Using PBE in Quantum ESPRESSO, we calculated the distance to the site's neighbours and change in volume per atom of 8 gold-doped crystals, which the table below summarizes.

\begin{tabular}{lrrrr}
\hline
crystal & crystal structure & defect & mean distance to neighbours (Å) & change in volume (\%) \\
\hline
ZnBeO2 & I-42d & Au-doped, cell of 32 atoms & 2.1938 & 6.123 \\
BaPtSi & P2\_13 & Au-doped, cell of 24 atoms & 2.5022 & 0.691 \\
TiPtGe & half-Heusler & Au-doped, cell of 24 atoms & 2.6440 & 0.863 \\
Al2CdTe4 & I-4 & Au-doped, cell of 35 atoms & 2.7699 & -0.761 \\
PtIr3 & Cmmm & Au-doped, cell of 32 atoms & 2.7809 & 0.412 \\
Pt & fcc & Au-doped, cell of 27 atoms & 2.8184 & 0.504 \\
PbSe & rock salt & Au-doped, cell of 32 atoms & 2.9307 & -2.077 \\
PtBi2 & P31m & Au-doped, cell of 27 atoms & 2.9593 & 0.320 \\
\hline
\end{tabular}

The largest distance to the site's neighbours in the set belongs to Au-doped PtBi2, at 2.9593 Å, while Au-doped ZnBeO2 has the smallest distance to the site's neighbours, at 2.1938 Å. Crystals with a larger distance to the site's neighbours tend to have a smaller change in volume per atom. Au-doped Pt departs from this trend. Its distance to the site's neighbours is larger than that of Au-doped Al2CdTe4 (2.8184 Å against 2.7699 Å), yet its change in volume per atom is larger (0.504 % against -0.761 %).